# Table of defect formation energy and maximum shift of a host atom for hydrogen interstitials

Below are defect formation energy and maximum shift of a host atom of 10 hydrogen interstitials. All values were calculated with PBEsol in VASP.

| crystal | crystal structure | defect | defect formation energy (eV) | max. shift of a host atom (Å) |
|---|---|---|---|---|
| HfPtSi | Pnma | H interstitial, cell of 25 atoms | 0.23 | 0.11 |
| Al7GaN8 | Pmm2 | H interstitial, cell of 33 atoms | 2.88 | 0.17 |
| SiO2 | P1 | H interstitial, cell of 25 atoms | 2.30 | 0.01 |
| Ga2InSbAs2 | P3m1 | H interstitial, cell of 25 atoms | 1.17 | 0.48 |
| PbTiO3 | P4mm | H interstitial, cell of 31 atoms | 1.20 | 0.22 |
| GaTlAsP | R3m | H interstitial, cell of 29 atoms | 1.01 | 0.40 |
| HfSi4GeN8 | I-4 | H interstitial, cell of 29 atoms | 1.26 | 0.33 |
| ZrHf3O8 | P1 | H interstitial, cell of 37 atoms | 2.14 | 0.26 |
| ZrHfCN | P3m1 | H interstitial, cell of 37 atoms | 0.46 | 0.05 |
| TiH | rock salt | H interstitial, cell of 55 atoms | -0.49 | 0.14 |

Maximum shift of a host atom is largest for the H interstitial in Ga2InSbAs2 (0.48 Å) and smallest for the H interstitial in SiO2 (0.01 Å). Between maximum shift of a host atom and defect formation energy the table shows no evident link. Mean maximum shift of a host atom: 0.35 Å for the 3 crystals that contain gallium, 0.16 Å for the others. The defects are neutral. Their energies are for atoms exchanged with the pure elements.